The table below lists the transverse speed of sound and bulk modulus of 10 crystals of two elements, calculated with MACE-MPA-0 in MACE.

| crystal | transverse speed of sound (km/s) | bulk modulus (GPa) |
|---|---|---|
| TaIr3 (Cu3Au type) | 3.267 | 392 |
| WMo (CsCl type) | 3.076 | 343 |
| CoTc3 (Imm2) | 3.045 | 294 |
| Ni5Pd (P2/m) | 3.025 | 203 |
| YGa2 (P6/mmm) | 2.968 | 74 |
| GaP (NiAs type) | 2.454 | 93 |
| Pt3Ru2 (R-3m) | 2.422 | 279 |
| MnSb4 (C2/m) | 1.862 | 34 |
| CaGe2 (I4/mmm) | 1.697 | 53 |
| LaNd (R-3m) | 1.669 | 28 |

The highest bulk modulus in the table belongs to TaIr3 (392 GPa), whereas the lowest bulk modulus is found for LaNd (28 GPa). In general, the bulk modulus is higher where the transverse speed of sound is higher. A counterexample is provided by YGa2 and Pt3Ru2. The former has the higher transverse speed of sound, 2.968 km/s as opposed to 2.422 km/s, but the lower bulk modulus, 74 GPa as opposed to 279 GPa. The crystals GaP and Pt3Ru2 have nearly the same transverse speed of sound (2.454 km/s and 2.422 km/s) but clearly different values of bulk modulus (93 GPa and 279 GPa).